Calculated maximum zone-centre phonon frequency without LO shift, minimum optical phonon frequency and density of crystals of space group P3m1

Using vdW-DF-cx in SIESTA, we obtained the maximum zone-centre phonon frequency without LO shift, minimum optical phonon frequency and density of 8 crystals of space group P3m1. The table shows them.

| crystal | max. phonon at Γ, no LO shift (cm⁻¹) | min. optical phonon at Γ (cm⁻¹) | density (g/cm³) |
|---|---|---|---|
| CdSn2Se2S | 206 | 61.71 | 6.0 |
| InCuSe2 | 225 | 33.96 | 5.5 |
| CrWSe2S2 | 441 | 32.42 | 7.0 |
| LaYO3 | 496 | 123.05 | 6.2 |
| Zn2IN | 578 | 35.06 | 5.7 |
| Zn2BrN | 588 | 78.71 | 5.3 |
| MgZn2O3 | 591 | 75.18 | 4.7 |
| Zn2NCl | 592 | 89.41 | 4.5 |

The density is highest for CrWSe2S2, at 7.0 g/cm³, and lowest for Zn2NCl, at 4.5 g/cm³. Crystals with a higher maximum zone-centre phonon frequency without LO shift tend to have a lower density. An exception is CrWSe2S2. Its maximum zone-centre phonon frequency without LO shift of 441 cm⁻¹ is higher than the 206 cm⁻¹ of CdSn2Se2S. Its density of 7.0 g/cm³ is higher than the 6.0 g/cm³ of CdSn2Se2S. LaYO3 and InCuSe2 form another counterexample. The maximum zone-centre phonon frequency without LO shift of LaYO3 is higher (496 cm⁻¹ against 225 cm⁻¹), while its density is higher (6.2 g/cm³ against 5.5 g/cm³).